What follows are the calculated work function, mean nearest-neighbour distance, surface energy and density of states near the Fermi level of 7 films with (110) faces. The method was PBE, and the program was the unnamed code.

```
crystal       crystal structure    film  work function (eV)  mean nearest-neighbour distance (Å)  surface energy (J/m²)  DOS within 0.2 eV of the Fermi level (states/eV per atom)
In2TeSe(110)             P4/mmm   9.2 Å               4.327                               2.9200                    0.2                                                       0.43
In2Au(110)         antifluorite   4.7 Å               4.085                               2.8854                    0.5                                                       0.56
TiAl(110)                P4/mmm  16.0 Å               4.035                               2.8039                    1.6                                                       1.00
Hf2CuPt(110)             P4/mmm   9.4 Å               4.011                               2.7361                    1.6                                                       0.95
LiAl(110)                 Fd-3m  20.2 Å               4.031                               2.7328                    0.7                                                       0.18
Ti3Pd5(110)              P4/mmm   4.7 Å               4.362                               2.5492                    1.5                                                       1.06
NiSi2(110)             fluorite   5.8 Å               4.975                               2.3379                    1.3                                                       0.49
```

The surface energy and the density of states near the Fermi level mostly move together. A higher surface energy usually comes with a higher density of states near the Fermi level. Compare Hf2CuPt(110) with Ti3Pd5(110). The surface energy is 1.6 J/m² for Hf2CuPt(110) and 1.5 J/m² for Ti3Pd5(110). The density of states near the Fermi level is 0.95 states/eV per atom for Hf2CuPt(110) and 1.06 states/eV per atom for Ti3Pd5(110). So Hf2CuPt(110) has the higher surface energy but the lower density of states near the Fermi level.